This table holds the maximum atomic spin moment and mean nearest-neighbour distance of 12 films with (110) faces. All values were computed in VASP at the PBEsol level.

```
crystal        crystal structure                     film  max. spin moment of an atom (μB)  mean nearest-neighbour distance (Å)
MnRh(110)              CsCl type                   16.9 Å                              3.73                                2.555
MnFe2Ni3(110)               Pmmm                    6.1 Å                              3.55                                2.425
FeRh(110)              CsCl type                    4.2 Å                              3.19                                2.493
FePt(110)                 P4/mmm                   11.4 Å                              3.06                                2.619
Fe2NiPt3(110)                  –  11 Å, Ni at the surface                              3.00                                2.575
Fe4Co(110)                  I4/m                    8.9 Å                              2.93                                2.397
FeCo2Ge(110)             Heusler                    6.0 Å                              2.87                                2.392
ZnFeNi2(110)                Pmmm                    8.1 Å                              2.83                                2.412
FeCo(110)                   Cmme                    9.1 Å                              2.71                                2.350
Fe(110)                      bcc                   11.8 Å                              2.42                                2.403
V2FeRu(110)               P4/mmm                    8.3 Å                              1.17                                2.415
BeCo(110)              CsCl type                    3.6 Å                              1.06                                2.249
```

Sorting by mean nearest-neighbour distance roughly sorts by maximum atomic spin moment as well, in the same direction. One case against the tendency: V2FeRu(110) has a mean nearest-neighbour distance of 2.415 Å and FeCo2Ge(110) one of 2.392 Å, but the maximum atomic spin moment of V2FeRu(110) (1.17 μB) is smaller than that of FeCo2Ge(110) (2.87 μB). The mean nearest-neighbour distance ranges from 2.249 Å for BeCo(110) up to 2.619 Å for FePt(110). For ZnFeNi2(110) the mean nearest-neighbour distance is 2.412 Å and the maximum atomic spin moment 2.83 μB. For V2FeRu(110) the mean nearest-neighbour distance is about the same, 2.415 Å, but the maximum atomic spin moment is 1.17 μB.